Results for crystals that contain selenium: effective electron mass and mean nearest-neighbour distance

For 8 crystals that contain selenium, we calculated the effective electron mass and mean nearest-neighbour distance with LDA, using SIESTA. The results are collected in the table.

| crystal | electron mass (mₑ) | mean nearest-neighbour distance (Å) |
|---|---|---|
| Mg4Te2SeS (P3m1) | 0.2 | 2.589 |
| Ga4TeSeS2 (P3m1) | 0.1 | 2.426 |
| GeSb2Te2Se2 (R3m) | 0.1 | 2.868 |
| RbMg2AsSe (I-4m2) | 0.1 | 2.658 |
| Ga4Se3S (P3m1) | 0.1 | 2.413 |
| MoSe2 (P6_3/mmc) | 0.5 | 2.528 |
| Mg4CdSe2S3 (R3m) | 0.2 | 2.473 |
| Na7LiSe4 (P-43m) | 0.2 | 2.827 |

For these crystals, knowing the mean nearest-neighbour distance tells you little about the effective electron mass. The largest mean nearest-neighbour distance in the table belongs to GeSb2Te2Se2 and the smallest mean nearest-neighbour distance to Ga4Se3S.